Using VASP at the r2SCAN+rVV10 level, we computed the ionisation energy and electron affinity of 13 films with (001) faces. The table collects these results. The crystal structures had been relaxed with r2SCAN before these calculations.

| crystal | crystal structure | film | ionisation energy (eV) | electron affinity (eV) |
|---|---|---|---|---|
| GaInS3(001) | C2/m | 14.0 Å | 5.86 | 5.731 |
| NaReO4(001) | I4_1/a | 11.5 Å | 8.41 | 4.599 |
| ScBN2(001) | C2/m | 14.6 Å | 4.28 | 4.260 |
| AgCl(001) | rock salt | 16.3 Å | 5.69 | 4.229 |
| TiO2(001) | rutile | 7.4 Å | 5.98 | 4.089 |
| CaMoO4(001) | I4_1/a | 11.3 Å | 7.73 | 4.017 |
| SiO2(001) | rutile | 6.7 Å | 7.18 | 3.992 |
| ScNbO4(001) | P2/c | 10.1 Å | 7.03 | 3.573 |
| Si(001) | diamond | 6.8 Å, H-capped | 5.47 | 3.572 |
| CsReO4(001) | I4_1/amd | 14.7 Å | 7.69 | 3.190 |
| Sc2AlN3(001) | I4/mmm | 19.6 Å | 3.22 | 2.716 |
| KHgS(001) | C2/m | 14.2 Å | 3.23 | 1.903 |
| PbF2(001) | Pnma | 15.3 Å | 6.57 | 1.741 |

Knowing the electron affinity of a crystal here tells us little about its ionisation energy. The electron affinity ranges from 1.741 eV for PbF2(001) to 5.731 eV for GaInS3(001).